The table lists minimum direct gap and effective electron mass for 7 crystals that contain carbon, calculated with rev-vdW-DF2 in CP2K 2026.2. The calculations use structures relaxed earlier with PBE. The column of mean atomic mass follows directly from each formula.

| crystal | minimum direct gap (eV) | mean atomic mass (u) | electron mass (mₑ) |
|---|---|---|---|
| SiSnC2 (I-42d) | 1.449 | 42.7 | 0.3 |
| Si4GeC5 (R3m) | 3.290 | 24.5 | 0.3 |
| HfSi5C6 (R3) | 2.121 | 32.6 | 0.4 |
| ZrSi5C6 (R3) | 1.906 | 25.3 | 0.5 |
| HfTiSi2C4 (P3m1) | 1.029 | 41.3 | 0.6 |
| TiSi5C6 (R3) | 2.130 | 21.7 | 0.7 |
| HfSi4C5 (R3m) | 1.483 | 35.1 | 0.7 |

Of the crystals listed, Si4GeC5 has the largest minimum direct gap and HfTiSi2C4 the smallest. In most cases, the higher the mean atomic mass, the smaller the minimum direct gap. The tendency does not hold for SiSnC2 and HfTiSi2C4. Although the mean atomic mass of SiSnC2 (42.7 u) is higher than that of HfTiSi2C4 (41.3 u), its minimum direct gap (1.449 eV) is larger than that of HfTiSi2C4 (1.029 eV). Minimum direct gap shows no steady trend down the group in the series TiSi5C6 2.130 eV, ZrSi5C6 1.906 eV, HfSi5C6 2.121 eV. The mean minimum direct gap is 1.544 eV among the 3 crystals that contain hafnium and 2.194 eV among the others.